### Computed density, formation energy and mean nearest-neighbour distance of selected crystals of two elements

The table lists the density, formation energy and mean nearest-neighbour distance of 9 crystals of two elements, calculated with PET-MAD-S 1.6+D3(BJ) in UPET 0.3.1. Values of the mean atomic mass were obtained from the formula, not from the calculations.

| crystal | density (g/cm³) | formation energy (eV/atom) | mean nearest-neighbour distance (Å) | mean atomic mass (u) |
|---|---|---|---|---|
| CuI (zinc blende) | 5.95 | -0.3320 | 2.59 | 95.2 |
| CuCl (I4_1/amd) | 4.15 | -0.5301 | 2.12 | 49.5 |
| RuP3 (P-1) | 5.32 | -0.6314 | 2.22 | 48.5 |
| BiI3 (P-31m) | 5.79 | -0.7961 | 3.09 | 147.4 |
| In2S3 (R-3c) | 4.93 | -0.8393 | 2.55 | 65.2 |
| NbBr4 (C2/m) | 4.74 | -1.2708 | 2.53 | 82.5 |
| ZrS2 (I4_1/amd) | 3.70 | -1.7679 | 2.54 | 51.8 |
| AlCl3 (C2/m) | 2.51 | -1.8502 | 2.32 | 33.3 |
| BaS (zinc blende) | 3.31 | -2.1992 | 3.02 | 84.7 |

Of the crystals in the table, CuI has the highest formation energy (-0.3320 eV/atom) and BaS the lowest formation energy (-2.1992 eV/atom). For most pairs of crystals in the table, the one with the higher density also has the higher formation energy. An exception is BiI3: its density is higher than that of CuCl (5.79 g/cm³ against 4.15 g/cm³), yet its formation energy is lower (-0.7961 eV/atom against -0.5301 eV/atom). For the 3 crystals that contain sulfur, the mean formation energy is -1.6021 eV/atom. For the remaining crystals it is -0.9018 eV/atom.